Below are band gaps for 8 crystals that contain zinc. They come from calculations with rSCAN, carried out in VASP 6.6.1. The crystal structures had been relaxed with r2SCAN before these calculations. The mean atomic mass is not a calculated result. It follows directly from the formula.

| crystal | structure | band gap (eV) | mean atomic mass (u) |
|---|---|---|---|
| CaZnF4 | P4/mmm | 5.02 | 30.24 |
| Sc4ZnCdO8 | F-43m | 3.62 | 34.69 |
| ZnSn2O3 | C2/m | 1.59 | 58.47 |
| ZnGeP2 | I-42d | 1.44 | 49.99 |
| ZnSn2O3 | Cmm2 | 0.97 | 58.47 |
| Zn4Sn4SbP7 | P1 | 0.70 | 67.18 |
| ZnGeAs2 | I-42d | 0.56 | 71.96 |
| Zn2Sn2Sb3P | C2 | 0.23 | 95.55 |

Broadly, a larger band gap comes with a lower mean atomic mass in this table, although the pattern is not strict. For ZnSn2O3 (C2/m) and ZnGeP2 the order is different: ZnSn2O3 (C2/m) has the larger band gap (1.59 eV versus 1.44 eV), while its mean atomic mass (58.47 u) is higher than that of ZnGeP2 (49.99 u). The mean band gap is 0.87 eV for the 4 crystals that contain tin and 2.66 eV for the rest. The largest band gap in the table belongs to CaZnF4 (5.02 eV), the smallest to Zn2Sn2Sb3P (0.23 eV).